### Crystals that contain iron: calculated maximum atomic spin moments

Calculations with r2SCAN in VASP 6.6.1 provided the maximum atomic spin moments of the 18 crystals that contain iron listed here. The structures used here had been relaxed with PBE in a previous step. Mean atomic masses are obtained from the chemical formula, not from the calculations.

| crystal | structure | max. spin moment of an atom (μB) | mean atomic mass (u) |
|---|---|---|---|
| KFe2Se3 | Cmcm | 2.94 | 64.62 |
| ZnCdFeNi | Pmm2 | 2.98 | 73.08 |
| NdFeSi | P4/nmm | 3.00 | 76.06 |
| CrFe8W3 | P3m1 | 2.62 | 87.52 |
| Fe5NiTe6 | P-3m1 | 2.80 | 91.96 |
| BaSr2CdFe2O6 | Cm | 3.50 | 52.72 |
| Fe2Pd3 | I4/mmm | 3.40 | 86.19 |
| FeCo2Ni4Pt | P4mm | 3.05 | 75.45 |
| Fe3Co2Pt | Cmmm | 3.13 | 80.08 |
| FeNi2 | I4/mmm | 2.95 | 57.74 |
| Fe6SiGe | P4/mmm | 2.66 | 54.47 |
| MnFe4CoO8 | F-43m | 4.17 | 33.23 |
| Fe5Ni | P-6m2 | 2.67 | 56.32 |
| Fe3OsB4 | Pm | 2.28 | 50.13 |
| Zn2FePd | P4/mmm | 2.80 | 73.26 |
| Ga2Fe3Ag3 | Pmmm | 2.95 | 78.82 |
| Fe2CoPt | R3m | 3.04 | 91.43 |
| Mn2Fe3 | C2/m | 2.43 | 55.48 |

Among these crystals, the maximum atomic spin moment is largest for MnFe4CoO8, at 4.17 μB, and smallest for Fe3OsB4, at 2.28 μB. No clear link between the maximum atomic spin moment and the mean atomic mass is apparent in these data. Of the crystals in the table, 4 contain cobalt. Their mean maximum atomic spin moment is 3.35 μB, while the others average 2.86 μB.